# Indium-doped crystals that contain oxygen: distance to the site's neighbours and substitution energy

Distance to the site's neighbours and substitution energy, calculated with r2SCAN in VASP, for 18 indium-doped crystals that contain oxygen. Values are below.

| crystal | crystal structure | defect | mean distance to neighbours (Å) | substitution energy (eV) |
|---|---|---|---|---|
| MgGeO3 | R-3 | In-doped, cell of 40 atoms | 2.202 | 5.6 |
| Ba2ZrHfO6 | P4/mmm | In-doped, cell of 40 atoms | 2.160 | 8.4 |
| Ba2SnO4 | Pbam | In-doped, cell of 28 atoms | 2.262 | 2.0 |
| TiGeO4 | Cmmm | In-doped, cell of 24 atoms | 2.114 | 2.2 |
| CaRuO3 | P6_322 | In-doped, cell of 30 atoms | 2.241 | 3.6 |
| HfGeSn2O8 | Immm | In-doped, cell of 24 atoms | 2.137 | 2.3 |
| MgScGaO4 | R3m | In-doped, cell of 28 atoms | 2.083 | 4.6 |
| Cr2CoO4 | spinel | In-doped, cell of 28 atoms | 2.061 | 0.8 |
| Cr2CdO4 | spinel | In-doped, cell of 28 atoms | 2.115 | 0.6 |
| ZrO2 | Pca2_1 | In-doped, cell of 24 atoms | 2.238 | 8.1 |
| SiGe3O8 | C2 | In-doped, cell of 24 atoms | 2.037 | 3.5 |
| PbO2 | Pbcn | In-doped, cell of 24 atoms | 2.166 | -0.3 |
| Ir3RuO8 | Cmmm | In-doped, cell of 24 atoms | 2.097 | -1.3 |
| Al2CdSnO6 | P-3m1 | In-doped, cell of 40 atoms | 2.164 | -2.3 |
| BaSrTi2O6 | Amm2 | In-doped, cell of 30 atoms | 2.124 | 7.1 |
| ZrHfGe2O8 | I-4 | In-doped, cell of 24 atoms | 2.034 | 2.9 |
| CdO | rock salt | In-doped, cell of 32 atoms | 2.238 | -1.0 |
| Pb3O4 | Pbam | In-doped, cell of 28 atoms | 2.214 | -0.8 |

- For substitution energy, In-doped Ba2ZrHfO6 is at the top with 8.4 eV and In-doped Al2CdSnO6 at the bottom with -2.3 eV.
- Distance to the site's neighbours and substitution energy do not follow each other here in any clear way.
- In-doped CaRuO3 and In-doped CdO barely differ in distance to the site's neighbours (2.241 Å, 2.238 Å). In substitution energy they are well apart (3.6 eV, -1.0 eV).

Only neutral defects are considered. Atoms are exchanged with the pure elements.